**Calculated work function and mean nearest-neighbour distance of films with (0001) faces**

For 11 films with (0001) faces, the work function and mean nearest-neighbour distance were calculated with PBEsol, using Quantum ESPRESSO 7.5, and are collected in the table below.

```
crystal	crystal structure	film	work function (eV)	mean nearest-neighbour distance (Å)
IrRu(0001)	–	8 Å, Ir at the surface	5.57	2.61
Ru(0001)	–	8 Å, Ru at the surface	5.13	2.57
B(0001)	R-3m	8.3 Å	4.91	1.72
CoRu(0001)	–	8 Å, Co at the surface	4.77	2.50
Ti(0001)	–	12 Å, Ti at the surface	4.57	2.75
WSi2(0001)	P6_222	8.8 Å	4.36	2.49
Ge(0001)	P6_3/mmc	5.0 Å	4.25	2.81
SnPb(0001)	–	12 Å, Sn at the surface	4.19	3.32
Nb2WMo2(0001)	R-3m	13.8 Å	3.95	2.66
La2Al3Au3(0001)	–	9 Å, Au at the surface	3.61	2.80
LaY(0001)	–	11 Å, La at the surface	3.20	3.50
```

As a tendency, a larger mean nearest-neighbour distance goes with a smaller work function. A few crystals may depart from it. Not every pair follows the tendency. IrRu(0001) has the larger mean nearest-neighbour distance (2.61 Å, compared with 2.49 Å for WSi2(0001)), yet its work function is larger (5.57 eV, compared with 4.36 eV). Although Ti(0001) and La2Al3Au3(0001) are nearly equal in mean nearest-neighbour distance, 2.75 Å against 2.80 Å, they differ clearly in work function, 4.57 eV against 3.61 eV.